# Films with (100) faces, with calculated density of states near the Fermi level and work function

VASP was used to calculate the density of states near the Fermi level and work function of 12 films with (100) faces with rev-vdW-DF2, and the results were entered in the table. Structural relaxation had been carried out earlier with a different method, PBE.

| crystal | crystal structure | film | DOS within 0.2 eV of the Fermi level (states/eV per atom) | work function (eV) |
|---|---|---|---|---|
| WP2(100) | C2/m | 7.4 Å | 0.56 | 4.94 |
| WMo(100) | Cmmm | 4.8 Å | 1.98 | 4.40 |
| VO2(100) | rutile | 11.5 Å | 0.48 | 6.08 |
| TaNiSi2(100) | Pmn2_1 | 6.1 Å | 0.57 | 4.67 |
| Zn2Al5(100) | C2/m | 9.4 Å | 0.44 | 4.18 |
| HfPtGe2(100) | Pmn2_1 | 7.7 Å | 0.65 | 4.59 |
| Zr2HfN3(100) | C2/m | 20.6 Å | 0.35 | 2.68 |
| AlIn2SbP2(100) | I4mm | 7.4 Å | 0.34 | 5.07 |
| TiSi(100) | Pnma | 16.3 Å | 0.54 | 3.25 |
| Pd2SiGe(100) | Pmn2_1 | 6.9 Å | 0.38 | 4.70 |
| NiPdGe(100) | P4/nmm | 9.1 Å | 0.38 | 4.89 |
| MnAlGe(100) | P4/nmm | 9.7 Å | 0.57 | 4.75 |

The density of states near the Fermi level and the work function showed no evident connection among these crystals. The work function ranged from 2.68 eV for Zr2HfN3(100) to 6.08 eV for VO2(100).